## Maximum zone-centre phonon frequency without LO shift and density of states near the Fermi level for a set of crystals that contain bismuth

The table lists 7 crystals that contain bismuth together with their maximum zone-centre phonon frequency without LO shift and density of states near the Fermi level, calculated with vdW-DF-C09 in SIESTA 5.4.2.

| crystal | structure | max. phonon at Γ, no LO shift (cm⁻¹) | DOS within 0.2 eV of the Fermi level (states/eV per atom) |
|---|---|---|---|
| PdBi2 | I4/mmm | 107.69 | 0.423 |
| GaBi | rock salt | 108.22 | 0.582 |
| GaBi | zinc blende | 179.90 | 0.102 |
| NiAuBi2 | P-3m1 | 166.45 | 0.483 |
| ZnNiBi2 | P-3m1 | 221.27 | 0.420 |
| BaPd2Bi2 | P4/mmm | 172.39 | 0.546 |
| NiRuBi2 | P-3m1 | 192.23 | 0.701 |

Within this table, the density of states near the Fermi level and the maximum zone-centre phonon frequency without LO shift show no clear relation. The density of states near the Fermi level hardly distinguishes PdBi2 from ZnNiBi2 (0.423 states/eV per atom against 0.420 states/eV per atom). The maximum zone-centre phonon frequency without LO shift, however, is 107.69 cm⁻¹ for PdBi2 and 221.27 cm⁻¹ for ZnNiBi2. The highest density of states near the Fermi level in the table belongs to NiRuBi2, with 0.701 states/eV per atom, and the lowest to GaBi (zinc blende), with 0.102 states/eV per atom.